We calculate the band gap, density and volume per atom of 8 crystals that contain arsenic. We use WC and run the calculations in ABINIT 10.8.3. The table below shows the results. The column of mean atomic mass needs no calculation. The formula determines it.

```
crystal     structure  mean atomic mass (u)  band gap (eV)  density (g/cm³)  volume per atom (Å³)
Li6SbAs        P4/nmm                  29.8           0.91              3.1                  15.8
Li6SbAs        P4/mmm                  29.8           0.82              3.1                  15.8
AlAs      zinc blende                  51.0           1.33              3.7                  22.9
Al2SbAs          P3m1                  62.7           0.28              4.0                  25.9
MgBe2As2        P-3m1                  38.4           0.39              4.1                  15.7
Ca3BiAs         Pm-3m                  80.8           0.00              4.1                  32.4
AlAs        NiAs type                  51.0           0.00              4.7                  18.1
TaAs           I4_1md                 127.9           0.00             12.4                  17.1
```

The table shows a trend. The mean atomic mass is usually higher in crystals whose volume per atom is larger. An exception is AlAs (zinc blende) against TaAs: AlAs (zinc blende) has the larger volume per atom of the two (22.9 Å³ against 17.1 Å³), yet its mean atomic mass of 51.0 u is lower than that of TaAs (127.9 u). MgBe2As2 shows the smallest volume per atom, 15.7 Å³. Ca3BiAs shows the largest, 32.4 Å³.